## Summary: band gaps of crystals of space group R3c

The table lists the band gaps of 6 crystals of space group R3c, which I calculated with LAK in VASP. All structures come from an earlier relaxation with HSE06. The mean atomic mass is not a calculated result but follows from the formula.

```
crystal  band gap (eV)  mean atomic mass (u)
CdSnO3           1.870                    56
LiNbSe3          1.028                    67
ZnSnO3           2.408                    46
LiTaSe3          1.164                    85
BiFeO3           2.204                    63
LiTaO3           4.540                    47
```

The largest band gap I found is that of LiTaO3 (4.540 eV). The smallest band gap is that of LiNbSe3 (1.028 eV). As a tendency, the crystals whose band gap is larger have a lower mean atomic mass. This does not hold for LiTaSe3 and LiNbSe3. With 1.164 eV against 1.028 eV, LiTaSe3 has the larger band gap, yet its mean atomic mass is higher: 85 u against 67 u.